**Overview of Fermi velocity and volume per atom in crystals of three elements**

For 8 crystals of three elements, the Fermi velocity and volume per atom were calculated with r2SCAN in VASP. The results are given below. Mean atomic masses are taken from the chemical formulas, not from the calculations.

| crystal | structure | mean Fermi velocity (×10⁵ m/s) | volume per atom (Å³) | mean atomic mass (u) |
|---|---|---|---|---|
| ZrBeB | P-6m2 | 6.41 | 11.751 | 37 |
| MnPdO2 | R-3m | 3.07 | 11.589 | 48 |
| MgCu2Ge | Heusler | 7.44 | 13.988 | 56 |
| TaAlN2 | P-3m1 | 5.43 | 9.623 | 59 |
| TiCo2Ge | Heusler | 4.27 | 12.230 | 60 |
| TaAl2Ni | I4/mmm | 2.79 | 14.524 | 73 |
| LiGa2Pt | Heusler | 11.11 | 14.216 | 85 |
| SrCdHg2 | Heusler | 8.85 | 26.280 | 150 |

Crystals with a higher mean atomic mass tend to have a larger volume per atom as well, though not without exception. Compare TaAlN2 and ZrBeB: the mean atomic mass is 59 u for TaAlN2 and 37 u for ZrBeB, so TaAlN2 has the higher mean atomic mass. Its volume per atom is nevertheless smaller, at 9.623 Å³ against 11.751 Å³.